### Results for crystals that contain selenium: band gaps

Calculations with PBE0@PBE in GPAW gave the band gaps of 8 crystals that contain selenium, which are listed in the table. Structure relaxation had been done earlier with r2SCAN. The mean atomic masses were derived from the formulas alone.

```
crystal	structure	band gap (eV)	mean atomic mass (u)
Mg3SnPb2Se6	C2/m	1.641	89.99
CaSe2	I4/mmm	1.770	66.01
Cd4Se3S	P3m1	2.183	89.83
Cd4Se3S	P-43m	2.222	89.83
Rb2Se	antifluorite	3.381	83.30
Mg2ZnCdSeS3	Cm	3.737	50.19
MgBeSe2	P3m1	4.351	47.81
K3SeO4F	I4/mcm	6.940	31.03
```

K3SeO4F had the largest band gap, at 6.940 eV, and Mg3SnPb2Se6 the smallest, at 1.641 eV. The mean atomic mass mostly fell as the band gap rose across the table. An exception appeared between Cd4Se3S (P-43m) and CaSe2. The band gap was 2.222 eV for Cd4Se3S (P-43m) and 1.770 eV for CaSe2, but the mean atomic mass was 89.83 u and 66.01 u, so the mean atomic mass of Cd4Se3S (P-43m) was higher.